For 16 crystals that contain oxygen, the table gives the band gaps obtained from HSE12s calculations in the unnamed code. The crystal structures had been relaxed with r2SCAN before these calculations. From the formula alone follows the mean atomic mass, which is therefore not a calculated quantity.

```
crystal,band gap (eV),mean atomic mass (u)
TiO2 (Pbca),4.2,27
TiVO4 (P2_12_12_1),3.0,27
VO2 (Pbca),2.6,28
Ba2FePbO6 (Fm-3m),0.0,63
HfTiGe2O8 (I-4),4.7,42
KLiNb2O6 (R3m),4.2,33
ZnGeO3 (R3c),4.2,37
TiV7O16 (P1),2.8,28
CrAg2O2 (P-3m1),0.0,60
LaGaO3 (R-3c),5.9,51
Ti5V3O16 (P1),3.1,27
KNaNb2O6 (R3m),3.9,34
Nb2O5 (C2/m),4.2,38
Sc2O (I4_1/amd),0.0,35
CsKNb2O6 (R3m),4.4,45
RbKNb2O6 (R3m),4.0,41
```

In this table, the band gap and the mean atomic mass show no clear relation.